Calculated elastic constant C33, shear modulus and volume per atom for a set of crystals that contain aluminium

We report the elastic constant C33, shear modulus and volume per atom of 10 crystals that contain aluminium. All values were obtained from SevenNet-0 calculations performed with SevenNet.

```
crystal            C33 (GPa)  shear modulus (GPa)  volume per atom (Å³)
AlAuTe2 (P3m1)            72                  8.9                  31.2
Al2GaIn2P5 (R3m)         120                 29.5                  23.0
Al2TeC (R3m)              29                 18.7                  19.3
TiAl2Ag (P4/mmm)         120                 25.4                  16.6
Zn2AlIn3O8 (R-3m)        240                 55.6                  12.4
ScAlIn2O6 (P-6m2)        254                 62.9                  12.3
Mn5Al2 (R-3m)            247                 53.8                  11.9
ScTiAlBiO6 (R3)          193                 47.8                  11.7
ScAlCu2O4 (P-3m1)        464                 50.0                  11.6
AlInO3 (R-3)             278                 75.7                  10.9
```

Among the crystals considered, AlInO3 has the highest shear modulus (75.7 GPa), while AlAuTe2 has the lowest (8.9 GPa). With some exceptions, the crystals with a higher shear modulus also show a higher elastic constant C33. One departure from the trend concerns Zn2AlIn3O8 and ScAlCu2O4: the shear modulus of Zn2AlIn3O8 is higher (55.6 GPa versus 50.0 GPa), yet its elastic constant C33 (240 GPa) is lower than that of ScAlCu2O4 (464 GPa). For the 5 entries that contain oxygen, the mean shear modulus amounts to 58.4 GPa, as against 27.3 GPa for the rest. Whether all of these crystals can actually be made is not determined by calculations of this type, and some exist only in theory.